The table below lists effective hole mass, electron affinity and ionisation energy for 6 single layers that contain selenium. All values were calculated with MS2 in GPAW.

| crystal | hole mass (mₑ) | electron affinity (eV) | ionisation energy (eV) |
|---|---|---|---|
| ZrSeS | 0.24 | 5.2 | 6.21 |
| HfSeS | 0.22 | 5.0 | 6.06 |
| Sc2Te2Se | 0.22 | 4.7 | 5.64 |
| Bi2Te2Se | 0.56 | 4.5 | 5.48 |
| Sb2Te2Se | 0.30 | 4.3 | 4.97 |
| GaSe | 3.21 | 3.5 | 6.04 |

Crystals with a larger electron affinity mostly have a smaller effective hole mass. It is a tendency, not a strict rule. Compare ZrSeS with Sc2Te2Se. ZrSeS has the larger electron affinity of the two, 5.2 eV against 4.7 eV. Its effective hole mass is still larger, 0.24 mₑ against 0.22 mₑ.